### Arsenic-doped crystals that contain phosphorus: gap between filled and empty levels, change in volume per atom and distance to the site's neighbours

Here we compare 17 arsenic-doped crystals that contain phosphorus. We calculate their gap between filled and empty levels, change in volume per atom and distance to the site's neighbours with PBE, using VASP.

```
crystal,crystal structure,defect,gap between filled and empty levels (eV),change in volume (%),mean distance to neighbours (Å)
GaInSbP,Pmm2,"As-doped, cell of 32 atoms",0.00,-1.4,2.59
TlSbPF,R3m,"As-doped, cell of 28 atoms",0.64,-0.7,2.43
NbP,I4_1md,"As-doped, −2% biaxial strain in the (001) plane, cell of 36 atoms",0.00,0.4,2.57
GaP,I-4m2,"As-doped, +2.4% biaxial strain in the (001) plane, cell of 32 atoms",1.15,0.5,2.48
Al3In3Sb4P2,P3m1,"As-doped, cell of 36 atoms",0.00,0.6,2.70
InP,zinc blende,"As-doped, cell of 32 atoms",0.37,0.7,2.65
CdSnSbP,R3m,"As-doped, cell of 28 atoms",0.00,0.7,2.66
AlGa2PN2,Cm,"As-doped, cell of 36 atoms",0.00,0.8,2.33
Ga3In2P5,Imm2,"As-doped, cell of 30 atoms",0.83,0.8,2.49
Al2GaBP4,Pm,"As-doped, cell of 32 atoms",0.83,0.9,2.10
AlIn2P3,P3m1,"As-doped, cell of 24 atoms",0.92,0.9,2.61
AlGaIn4P6,Pm,"As-doped, cell of 24 atoms",0.75,1.0,2.58
BP,wurtzite,"As-doped, cell of 36 atoms",1.08,1.0,2.05
AlGa2B2P5,R3m,"As-doped, cell of 30 atoms",0.58,1.0,2.38
GaPO4,I-4,"As-doped, cell of 30 atoms",4.12,1.7,1.72
ScPO4,I4_1/amd,"As-doped, cell of 36 atoms",4.04,2.0,1.70
SnP2O7,P-1,"As-doped, cell of 40 atoms",1.22,2.6,2.28
```

On the whole, the crystals with the larger change in volume per atom also have the larger gap between filled and empty levels. As-doped AlGa2B2P5 and As-doped GaP break the tendency. The change in volume per atom is larger for As-doped AlGa2B2P5 (1.0 %, against 0.5 %), while the gap between filled and empty levels is smaller for As-doped AlGa2B2P5 (0.58 eV, against 1.15 eV). We find a further counterexample in As-doped AlGa2PN2 and As-doped TlSbPF. The change in volume per atom of As-doped AlGa2PN2 is larger (0.8 % compared with −0.7 %), but the gap between filled and empty levels of As-doped AlGa2PN2 is smaller than that of As-doped TlSbPF, at 0.00 eV against 0.64 eV. If we take the 3 crystals that contain oxygen, their gap between filled and empty levels averages 3.13 eV. The rest average 0.51 eV.